## Table of band gap, mean nearest-neighbour distance and layer spacing for sheets that contain antimony

Each row is one of 18 sheets that contain antimony. The columns give the band gap, mean nearest-neighbour distance and layer spacing. These were calculated in the unnamed plane-wave code with PBE+D3(BJ).

```
crystal                          form  band gap (eV)  mean nearest-neighbour distance (Å)  layer spacing (Å)
CdPtSb3                      2 layers          0.000                               2.8233             8.1797
GaSbTeSe2                    3 layers          0.000                               2.7615             9.4257
Sb4Te3S3                     3 layers          0.000                               2.7712             9.7020
In2BiSb                      2 layers          0.000                               3.0463            14.6576
BiSb3Te4Se2                  3 layers          0.287                               2.9846             9.8595
Bi2Sb2Te5S                   3 layers          0.318                               2.9389            10.0163
ScSbTe3                      2 layers          0.340                               2.9124            10.0856
InBi4SbTe9                   2 layers          0.354                               3.0375            10.0874
BiSb3Te3Se3                  2 layers          0.365                               2.9311             9.7867
Bi3SbTe6                     3 layers          0.406                               3.0629            10.1228
Bi2Sb4Te7Se2                 2 layers          0.409                               2.9776             9.9769
Bi3Sb3Te5Se4                 2 layers          0.418                               2.9580             9.9006
BiSbSe3       turned 180°, Se over Bi          0.426                               2.8605             9.6025
Sb4Te4SeS                    2 layers          0.461                               2.8399             9.9224
Bi4Sb2Te9                    2 layers          0.497                               3.0581            10.1411
Sb2TeSeS                     2 layers          0.613                               2.7903             9.5376
Sb2Se3                       2 layers          0.756                               2.6721             5.9633
MgSbSe3                      2 layers          0.974                               2.5607             6.7675
```

Crystals with a larger layer spacing mostly have a larger mean nearest-neighbour distance. The tendency does not hold for ScSbTe3 and BiSb3Te4Se2. The layer spacing of ScSbTe3 is larger (10.0856 Å, against 9.8595 Å for BiSb3Te4Se2). Its mean nearest-neighbour distance is smaller (2.9124 Å, against 2.9846 Å). A further exception is Sb4Te4SeS compared with BiSb3Te3Se3. The layer spacing of Sb4Te4SeS is larger, 9.9224 Å compared with 9.7867 Å. Yet its mean nearest-neighbour distance, 2.8399 Å, is smaller than the 2.9311 Å of BiSb3Te3Se3. Split the table into the 10 crystals that contain bismuth and the rest. The mean layer spacing is 10.4151 Å for the first group and 8.6980 Å for the second.